# Summary of computed density, effective hole mass, minimum direct gap and volume per atom for crystals that contain bromine

Listed below are the density, effective hole mass, minimum direct gap and volume per atom of 11 crystals that contain bromine, each computed at the optB88-vdW level with SIESTA.

| crystal | structure | density (g/cm³) | hole mass (mₑ) | minimum direct gap (eV) | volume per atom (Å³) |
|---|---|---|---|---|---|
| LiBr | wurtzite | 2.795 | 1.15 | 5.02 | 25.800 |
| K2BrCl | C2/m | 2.433 | 1.61 | 4.62 | 33.018 |
| KBr | rock salt | 2.815 | 1.25 | 4.57 | 35.099 |
| Na4Br3Cl | Pm-3m | 2.969 | 1.07 | 4.51 | 25.669 |
| Na5Br2Cl3 | Immm | 2.618 | 1.33 | 4.41 | 24.176 |
| NaBr | rock salt | 3.201 | 1.00 | 4.26 | 26.692 |
| Ca2H2BrCl | P4mm | 3.051 | 0.85 | 4.10 | 17.919 |
| SrSnBr4 | P4/nmm | 4.768 | 0.99 | 2.56 | 30.527 |
| RbPbI2Br | Pmmm | 4.702 | 0.43 | 2.33 | 44.245 |
| CsGeI2Br | Pmm2 | 4.556 | 0.10 | 0.73 | 39.310 |
| TaBiBr8 | P2/m | 5.372 | 0.83 | 0.66 | 31.811 |

When the crystals were compared pairwise, the one with the larger minimum direct gap usually also had the larger effective hole mass. The trend was broken by LiBr and Na5Br2Cl3: although the minimum direct gap was larger for LiBr (5.02 eV) than for Na5Br2Cl3 (4.41 eV), the effective hole mass of LiBr was smaller, at 1.15 mₑ against 1.33 mₑ. Among these crystals, the effective hole mass reached its maximum of 1.61 mₑ for K2BrCl and its minimum of 0.10 mₑ for CsGeI2Br. Grouping the crystals showed that the 4 that contain chlorine had an average effective hole mass of 1.22 mₑ, while the remaining ones had an average of 0.82 mₑ.